The table below lists elastic constant C11, volume per atom, elastic constant C33 and Young's modulus for 8 crystals of three elements. All values were calculated with PET-MAD-S 1.6 in UPET.

```
crystal,structure,C11 (GPa),volume per atom (Å³),C33 (GPa),Young's modulus (GPa)
Si7Ge3C4,R3m,201,14.21,321.25,190
ThRu3B2,P6/mmm,403,13.52,468.82,294
Ga6BSb7,R3m,100,27.29,117.19,83
CdCu3S4,P3m1,102,18.98,130.62,49
Mg4Bi2O9,P-3c1,258,11.48,238.89,198
Cu2TeS,I-42d,84,20.76,91.05,27
CaCd2As2,P-3m1,102,24.21,88.72,76
Si14GeSn,P-42m,131,21.11,130.74,126
```

For Young's modulus, ThRu3B2 is at the top with 294 GPa. Cu2TeS is at the bottom with 27 GPa. Crystals with a higher elastic constant C11 mostly have a higher Young's modulus as well. It is a tendency, not a strict rule. CdCu3S4 and Ga6BSb7 go against this. CdCu3S4 has the higher elastic constant C11, 102 GPa against 100 GPa. Yet its Young's modulus is lower, 49 GPa against 83 GPa.